Here are the change in volume per atom, distance to the site's neighbours and substitution energy for 7 bromine-doped crystals. All values were calculated with MACE-MPA-0, using MACE.

\begin{tabular}{lrrrrr}
\hline
crystal & crystal structure & defect & change in volume (\%) & mean distance to neighbours (Å) & substitution energy (eV) \\
\hline
HfSeS & R3m & Br-doped, cell of 24 atoms & 0.0 & 2.847 & -0.50 \\
Mg3SeS2 & C2/m & Br-doped, +2\% biaxial strain in the (11-20) plane, cell of 24 atoms & 0.9 & 2.802 & 1.02 \\
Hf2S & P6\_3/mmc & Br-doped, cell of 24 atoms & 1.0 & 2.758 & 2.08 \\
ZnS & zinc blende & Br-doped, cell of 32 atoms & 1.0 & 2.656 & 0.36 \\
MgSe2 & Pa-3 & Br-doped, cell of 24 atoms & 1.1 & 2.818 & -0.22 \\
CdS & zinc blende & Br-doped, cell of 32 atoms & 1.6 & 2.902 & 0.00 \\
NaLaZr2O6 & Imm2 & Br-doped, cell of 30 atoms & 3.1 & 2.615 & 3.64 \\
\hline
\end{tabular}

- Br-doped NaLaZr2O6 has the highest substitution energy in the table, 3.64 eV, and Br-doped HfSeS the lowest, -0.50 eV.
- Looking down the columns, the crystals with the higher substitution energy usually have the smaller distance to the site's neighbours.
- This does not hold for Br-doped Mg3SeS2 and Br-doped ZnS. Although Br-doped Mg3SeS2 has a higher substitution energy, 1.02 eV against 0.36 eV, its distance to the site's neighbours of 2.802 Å is larger than the 2.656 Å of Br-doped ZnS.

The defects are neutral, and their energies are for atoms exchanged with the pure elements.